Listed here are 9 crystals of space group C222 with their bulk modulus, Young's modulus and formation energy, each obtained from a SevenNet-0 calculation in SevenNet.

```
crystal      bulk modulus (GPa)  Young's modulus (GPa)  formation energy (eV/atom)
WMo2Si6                     198                    109                     -0.4774
Hf2CoNi3Si4                 173                    116                     -0.7833
Ta2NbGe6                    155                    154                     -0.2934
HfV3Si4Ge4                  149                    123                     -0.3256
Hf3VSi4Ge4                  140                    134                     -0.4306
Al6P5N                      100                     96                     -0.6718
AuPtSn8                      54                     25                     -0.2111
NiAuSn8                      52                     27                     -0.1291
CoAuSn8                      52                     27                     -0.1119
```

Where the bulk modulus is higher, the formation energy is usually lower. For Ta2NbGe6 and Al6P5N, things go the other way: Ta2NbGe6 leads in bulk modulus with 155 GPa against 100 GPa, but its formation energy is higher, at -0.2934 eV/atom compared with -0.6718 eV/atom.

Taking the 3 crystals that contain tin separately, their mean formation energy is -0.1507 eV/atom, and that of the others -0.4970 eV/atom. Among these crystals, CoAuSn8 has the highest formation energy (-0.1119 eV/atom) and Hf2CoNi3Si4 the lowest (-0.7833 eV/atom).